## Calculated band gaps of crystals that contain aluminium

Below are 13 crystals that contain aluminium with their band gaps. The values come from calculations with revTPSS, run in VASP. The structures were relaxed with r2SCAN before these calculations. Unlike the other values, the mean atomic mass follows directly from the formula.

\begin{tabular}{lrr}
\hline
crystal & band gap (eV) & mean atomic mass (u) \\
\hline
Al2O3 (C2/m) & 4.758 & 20.39 \\
Al6SbN5 (Cm) & 0.000 & 29.47 \\
Sc3Zn2AlO8 (R-3m) & 3.268 & 30.04 \\
Ti3AlC2 (P6\_3/mmc) & 0.000 & 32.43 \\
Sc2AlInN4 (I-4m2) & 1.405 & 35.97 \\
Al3Co2 (P-3m1) & 0.000 & 39.76 \\
Nb4Al3C6 (P6\_3/mmc) & 0.000 & 40.36 \\
LaAlO3 (P3m1) & 2.240 & 42.78 \\
ZrAl2PbO6 (I-42m) & 1.878 & 44.84 \\
AlIn3O6 (R-3) & 1.760 & 46.74 \\
AlIn3Cu4O8 (P2/m) & 0.557 & 47.10 \\
AlGa2Sb2As (Imm2) & 0.314 & 80.81 \\
TaAl2W3Mo2 (C2) & 0.000 & 122.29 \\
\hline
\end{tabular}

The mean band gap is 2.410 eV for the 6 crystals that contain oxygen and 0.246 eV for the rest. Knowing the band gap of a crystal here says little about its mean atomic mass.